Density, maximum zone-centre phonon frequency without LO shift and mean nearest-neighbour distance for crystals that contain iodine

For this exercise, 11 crystals that contain iodine were calculated with PET-MAD-S 1.6 in UPET, and the table gives their density, maximum zone-centre phonon frequency without LO shift and mean nearest-neighbour distance. No calculation is needed for the mean atomic mass, which is determined by the formula alone.

| crystal | density (g/cm³) | mean atomic mass (u) | max. phonon at Γ, no LO shift (cm⁻¹) | mean nearest-neighbour distance (Å) |
|---|---|---|---|---|
| ScCu2IN2 (P-6m2) | 6.276 | 54.5 | 402.10 | 2.168 |
| PbBIF4 (F-43m) | 5.808 | 60.1 | 1006.58 | 1.935 |
| NaSr2SiI (P4mm) | 2.786 | 70.6 | 278.58 | 3.042 |
| MgZnI4 (I4_1/amd) | 4.852 | 99.5 | 119.26 | 3.211 |
| Cs2IF (P4/mbm) | 4.182 | 102.9 | 188.70 | 3.159 |
| CsGeI2Br (Pmmm) | 4.559 | 107.8 | 128.23 | 3.119 |
| Cs2ScCuI6 (Fm-3m) | 4.845 | 113.6 | 186.18 | 3.134 |
| CsAsI4 (Cmmm) | 3.930 | 119.2 | 184.32 | 3.016 |
| Cs2Pb2I3Br3 (Pmm2) | 4.640 | 130.1 | 147.56 | 3.217 |
| RbPbI3 (cubic perovskite) | 4.424 | 134.7 | 85.41 | 3.423 |
| Au4IN (I-4m2) | 12.871 | 154.8 | 504.25 | 2.241 |

On the whole, the mean nearest-neighbour distance decreases as the maximum zone-centre phonon frequency without LO shift increases. A case that runs against it is Cs2IF, whose maximum zone-centre phonon frequency without LO shift of 188.70 cm⁻¹ exceeds the 128.23 cm⁻¹ of CsGeI2Br, while its mean nearest-neighbour distance of 3.159 Å is larger than the value for CsGeI2Br, 3.119 Å. The maximum zone-centre phonon frequency without LO shift ranges from 85.41 cm⁻¹ for RbPbI3 up to 1006.58 cm⁻¹ for PbBIF4. It is worth remembering that calculations like these do not show which of the crystals can be made. Some exist only on paper.